# Crystals that contain zinc compared by minimum direct gaps

Calculations with revPBE, run in GPAW 26.7.0, supplied the minimum direct gaps of the 7 crystals that contain zinc collected in the table below. These calculations started from structures already relaxed with PBEsol. The mean atomic mass does not come from the calculations at all but simply from the composition in the formula.

```
crystal	structure	mean atomic mass (u)	minimum direct gap (eV)
Mg3ZnO4	Cmmm	25.3	3.519
MgZnO2	P3m1	30.4	1.840
ZnS	wurtzite	48.7	2.389
Zn6SeS5	P-4m2	52.6	2.098
ZnIn2S4	spinel	60.5	1.603
ZnHgS2	P3m1	82.5	0.655
ZnTe	wurtzite	96.5	1.487
```

The minimum direct gap spans a range from 0.655 eV for ZnHgS2 up to 3.519 eV for Mg3ZnO4. In most cases, the crystals with the higher mean atomic mass turn out to be the ones with the smaller minimum direct gap. ZnS and MgZnO2 go against the tendency: ZnS has the higher mean atomic mass of the two (48.7 u against 30.4 u), while its minimum direct gap is larger (2.389 eV against 1.840 eV).